Films with (001) faces: mean nearest-neighbour distance, density of states near the Fermi level and surface energy

The table below lists the mean nearest-neighbour distance, density of states near the Fermi level and surface energy of 14 films with (001) faces. All values were calculated with LDA in CP2K.

| crystal | crystal structure | film | mean nearest-neighbour distance (Å) | DOS within 0.2 eV of the Fermi level (states/eV per atom) | surface energy (J/m²) |
|---|---|---|---|---|---|
| LaC2(001) | I4/mmm | 13.1 Å | 1.70 | 0.3 | 1.045 |
| VO2(001) | rutile | 5.6 Å | 1.76 | 0.5 | 1.563 |
| CoB(001) | Pnma | 3.9 Å | 1.84 | 1.1 | 3.717 |
| TiN(001) | rock salt | 8.4 Å | 2.01 | 0.5 | 1.821 |
| Mo2C(001) | Pbcn | 10.4 Å | 2.06 | 0.7 | 3.834 |
| CdO(001) | rock salt | 16.5 Å | 2.33 | 0.2 | 0.851 |
| CuSe2(001) | Pa-3 | 9.1 Å | 2.40 | 0.6 | 0.393 |
| Ni2Cu3(001) | C2/m | 11.8 Å | 2.40 | 1.0 | 2.986 |
| TiSi(001) | Pnma | 5.0 Å | 2.43 | 1.2 | 2.813 |
| Cu(001) | fcc | 7.1 Å | 2.47 | 0.3 | 1.957 |
| TiSiGe(001) | C2/c | 10.9 Å | 2.52 | 0.6 | 2.051 |
| TiCu(001) | P4/nmm | 5.8 Å | 2.53 | 2.2 | 3.072 |
| Ni3Sn2Bi2(001) | C2/m | 10.4 Å | 2.54 | 0.6 | 0.810 |
| Al2GaAs3(001) | Immm | 22.4 Å | 2.56 | 0.5 | 0.939 |

It is natural to ask whether the mean nearest-neighbour distance and the density of states near the Fermi level are linked. For the crystals in this table, there is no clear sign that they are. The crystal with the largest mean nearest-neighbour distance is Al2GaAs3(001) (2.56 Å), and the one with the smallest mean nearest-neighbour distance is LaC2(001) (1.70 Å).